**Results for crystals that contain niobium: volumes per atom**

We computed the volumes per atom of 17 crystals that contain niobium at the PBE level in Quantum ESPRESSO, and the table gathers the values. We include the mean atomic mass for reference. It is obtained from the formula, not computed.

```
crystal             mean atomic mass (u)  volume per atom (Å³)
TaNbSe5 (Pmn2_1)                   95.53                 36.60
HfNb2O6 (C222)                     51.14                 23.92
Rb3NbO8 (I-42m)                    39.78                 17.75
NbWMo2 (Heusler)                  117.16                 16.33
BaSrNb2O6 (P4/mmm)                 50.68                 13.72
Na2NbSbO6 (Fm-3m)                  35.66                 12.45
TaNbAg2O6 (R-3)                    58.56                 12.43
HfNb3O8 (Immm)                     48.77                 12.19
ZrNbN2 (P4/mmm)                    53.04                 11.43
YNbSi2O8 (I-4m2)                   30.50                 11.29
Li2NbOF5 (P3_1)                    24.20                 11.28
Ta5NbC6 (C2/m)                     89.14                 11.22
Nb5C2N3 (Immm)                     53.06                 11.00
Sc2TaNbN4 (P3m1)                   52.47                 10.93
TaNbN2 (P-6m2)                     75.47                 10.87
NbMo5N6 (P-3m1)                    54.72                 10.17
Ti2NbN3 (I4/mmm)                   38.44                 10.03
```

The mean atomic mass and the volume per atom vary largely independently of each other across the table.